Crystals that contain iron: maximum atomic spin moment, formation energy and volume per atom from calculations

Each row is one of 12 crystals that contain iron, and the columns give the maximum atomic spin moment, formation energy and volume per atom. The numbers are calculated, using PBE+U as implemented in VASP 6.6.1.

```
crystal             max. spin moment of an atom (μB)  formation energy (eV/atom)  volume per atom (Å³)
K2ZrFe3F12 (R-3m)                                3.8                       -3.11                  17.8
CsZrFeF7 (Cmcm)                                  3.8                       -3.49                  16.1
K2GaFeF7 (Imma)                                  3.8                       -2.96                  15.2
Sr2FeCuF9 (P2_1)                                 4.4                       -3.19                  14.3
K3Fe2NiF9 (P4/mmm)                               3.8                       -2.76                  14.3
FeCo2F9 (P1)                                     4.4                       -2.36                  13.2
Fe2CoBi3O9 (C2/m)                                4.2                       -1.58                  12.6
ScVFe2O6 (Cmc2_1)                                3.7                       -2.40                  12.0
Fe4GeO8 (P-1)                                    4.3                       -1.75                  11.8
ScFeO3 (Cc)                                      4.2                       -2.82                  11.4
LiFeCoF6 (P321)                                  4.4                       -2.69                  11.4
TiMn4Fe3O12 (Im-3)                               3.7                       -1.81                  10.3
```

If you scan the volume per atom column, the top value belongs to K2ZrFe3F12 with 17.8 Å³ and the bottom value to TiMn4Fe3O12 with 10.3 Å³. In general, a higher formation energy comes with a smaller volume per atom in this table, with some exceptions. One pair that breaks the pattern is FeCo2F9 and ScFeO3. The formation energy of FeCo2F9 is -2.36 eV/atom and that of ScFeO3 is -2.82 eV/atom, yet the volume per atom of FeCo2F9, 13.2 Å³, is larger than the 11.4 Å³ of ScFeO3. For the 3 crystals that contain potassium, the volume per atom averages 15.8 Å³, compared with 12.6 Å³ for the remaining ones.